Computed defect formation energy and maximum atomic spin moment for silicon vacancies

The following table holds 11 silicon vacancies together with their defect formation energy and maximum atomic spin moment, all calculated by me with PBE in SIESTA.

| crystal | crystal structure | defect | defect formation energy (eV) | max. spin moment of an atom (μB) |
|---|---|---|---|---|
| Si13Ge | R3m | Si vacancy (site 2 of 13), cell of 41 atoms | 3.273 | 0.02 |
| HfSiC2 | R3m | Si vacancy, cell of 27 atoms | 6.540 | 0.33 |
| Si3N4 | I-43d | Si vacancy, cell of 27 atoms | 7.271 | 0.64 |
| Ge2SiN4 | I-42d | Si vacancy, cell of 27 atoms | 9.592 | 0.70 |
| Si5GeN8 | Pm | Si vacancy (site 2 of 5), cell of 27 atoms | 10.878 | 0.91 |
| Si2CN4 | Aea2 | Si vacancy, cell of 27 atoms | 11.015 | 0.79 |
| ZrSiO4 | I4_1/a | Si vacancy, cell of 23 atoms | 12.951 | 0.72 |
| ScInSi2O7 | C2 | Si vacancy, cell of 32 atoms | 14.194 | 0.84 |
| SiO2 | P3_121 | Si vacancy, cell of 26 atoms | 15.115 | 0.90 |
| RbAlSiO4 | P6_3 | Si vacancy, cell of 41 atoms | 15.214 | 0.85 |
| Mg2SiO4 | spinel | Si vacancy, cell of 55 atoms | 15.590 | 0.74 |

In most cases, the crystal with the higher defect formation energy also has the larger maximum atomic spin moment. I note an exception in the Si vacancy in Mg2SiO4 and the Si vacancy in Si5GeN8: the Si vacancy in Mg2SiO4 has the higher defect formation energy (15.590 eV, against 10.878 eV for the Si vacancy in Si5GeN8), while its maximum atomic spin moment of 0.74 μB is smaller than the 0.91 μB of the Si vacancy in Si5GeN8. The maximum atomic spin moment ranges from 0.02 μB for the Si vacancy in Si13Ge up to 0.91 μB for the Si vacancy in Si5GeN8.

For these neutral defects, the energies assume that atoms are exchanged with the pure elements.